Calculated with PBEsol in VASP, the elastic constant C13 and Poisson's ratio of 15 crystals of space group P-3m1 are collected in the table below.

```
crystal     C13 (GPa)  Poisson's ratio
KTlBr2           14.2           0.3268
Rb2GeF6          14.3           0.2956
BaCaLi2Sb2       18.8           0.1852
SrMg2Bi2         20.5           0.2342
Ge3Se2S          45.7           0.2029
AlIn2SbP2        53.8           0.3282
La2SO2           73.2           0.2874
CdAg2Au          87.1           0.3866
Al2CuRu3        118.2           0.2972
Sc2O3           129.4           0.3953
Hf2TiC2N        134.3           0.1949
HfV2C3          166.7           0.2129
Hf2TaC2N        180.9           0.2170
Zr2HfN3         190.8           0.2499
WMoC2           224.7           0.2378
```

Sorting by elastic constant C13 does not bring the Poisson's ratios into any recognisable pattern. At the top of the Poisson's ratio range sits Sc2O3 with 0.3953. At the bottom is BaCaLi2Sb2 with 0.1852.